All values in this table were calculated with MACE-MPA-0, using MACE 0.3.16. It covers the mean nearest-neighbour distance, formation energy and maximum zone-centre phonon frequency without LO shift of 8 crystals of space group I4/mcm.

```
crystal     mean nearest-neighbour distance (Å)  formation energy (eV/atom)  max. phonon at Γ, no LO shift (cm⁻¹)
CsInS2                                   2.7864                       -0.91                                 307.9
AlGaS2                                   2.4615                       -0.73                                 461.2
YScO3                                    2.1171                       -3.49                                 788.8
Na2Hg                                    3.2227                       -0.19                                 136.3
SrZrO3                                   2.2214                       -3.39                                 762.6
BaHfS3                                   2.6594                       -1.84                                 410.5
Ta2Si                                    2.6105                       -0.57                                 376.7
SrAl2Cu2O6                               1.8375                       -1.93                                 926.4
```

As a rule, where the formation energy was higher, the maximum zone-centre phonon frequency without LO shift was lower. The trend did not hold for AlGaS2 compared with CsInS2. Although AlGaS2 had the higher formation energy (-0.73 eV/atom versus -0.91 eV/atom), its maximum zone-centre phonon frequency without LO shift (461.2 cm⁻¹) was higher than that of CsInS2 (307.9 cm⁻¹). Of all entries, Na2Hg had the highest formation energy (-0.19 eV/atom) and YScO3 the lowest (-3.49 eV/atom).